For 8 point defects in crystals that contain germanium, the outward shift of the neighbours and density of states near the Fermi level listed here come from calculations with r2SCAN, carried out in VASP 6.6.1.

| crystal | crystal structure | defect | mean outward shift of neighbours (Å) | DOS within 0.4 eV of the Fermi level (states/eV per atom) |
|---|---|---|---|---|
| Ti4Si3Ge | Fmmm | Si vacancy (next to 2 Ge, 2 Si and 8 Ti), cell of 31 atoms | −0.015 | 0.64 |
| Ti4Si7Ge | C2 | Ge-on-Si antisite (site 4 of 5), cell of 24 atoms | 0.025 | 0.34 |
| W4Si7Ge | Amm2 | Si vacancy (site 5 of 5), cell of 23 atoms | −0.025 | 0.30 |
| Si4Ge2SnC3 | P3m1 | Si vacancy (site 3 of 4), cell of 29 atoms | 0.612 | 0.24 |
| W3Si5Ge | Fmm2 | Ge-on-W antisite (next to 3 Ge and 7 Si), cell of 27 atoms | 0.056 | 0.21 |
| GeSn | P-3m1 | Ge vacancy (next to 1 Ge and 3 Sn), cell of 31 atoms | −0.228 | 0.16 |
| W2MoSi4Ge2 | Fmm2 | Ge-on-Si antisite (next to 4 Ge, 1 Mo, 1 Si and 4 W), cell of 27 atoms | 0.019 | 0.13 |
| Si5GeC4 | Cm | Si vacancy (site 4 of 5), cell of 29 atoms | 0.356 | 0.09 |

The outward shift of the neighbours and the density of states near the Fermi level show no clear connection in this table. Of all the crystals listed, the Si vacancy in Si4Ge2SnC3 has the largest outward shift of the neighbours, namely 0.612 Å, and the Ge vacancy in GeSn the smallest, namely −0.228 Å.